Computed mean nearest-neighbour distance and surface energy for films with (001) faces

Using PET-OMAD-S as implemented in UPET, we obtain the mean nearest-neighbour distance and surface energy of 10 films with (001) faces, shown in the table.

| crystal | crystal structure | film | mean nearest-neighbour distance (Å) | surface energy (J/m²) |
|---|---|---|---|---|
| AuPt3(001) | C2/c | 9.1 Å | 2.74 | 1.467 |
| ZrPtSi(001) | Pnma | 7.5 Å | 2.54 | 2.368 |
| NbC(001) | rock salt | 6.7 Å | 2.16 | 1.498 |
| TaSi2(001) | Fddd | 8.7 Å | 2.54 | 2.217 |
| Cu2S(001) | P4_32_12 | 7.8 Å | 2.20 | 0.595 |
| PdGe(001) | Pnma | 12.7 Å | 2.49 | 1.310 |
| Hf3CN2(001) | I4/mmm | 6.9 Å | 2.22 | 1.296 |
| Cu5Pt(001) | P2/m | 6.2 Å | 2.53 | 1.784 |
| ZnWO4(001) | P2/c | 10.0 Å | 1.84 | 1.029 |
| ZrN(001) | rock salt | 13.8 Å | 2.24 | 1.431 |

- With 2.368 J/m², ZrPtSi(001) tops the table in surface energy, and Cu2S(001) comes last with 0.595 J/m².
- The mean nearest-neighbour distance and the surface energy follow a common tendency, with a larger mean nearest-neighbour distance generally going with a higher surface energy.
- PdGe(001) departs from this trend: its mean nearest-neighbour distance is larger than that of NbC(001) (2.49 Å against 2.16 Å), yet its surface energy is lower (1.310 J/m² against 1.498 J/m²).
- The comparison of AuPt3(001) with Cu5Pt(001) yields another exception. Here AuPt3(001) shows the larger mean nearest-neighbour distance, 2.74 Å against 2.53 Å, and nonetheless its surface energy is lower, 1.467 J/m² against 1.784 J/m².
- Crystals that contain platinum, 3 in number, reach a mean surface energy of 1.873 J/m², while the others reach 1.339 J/m².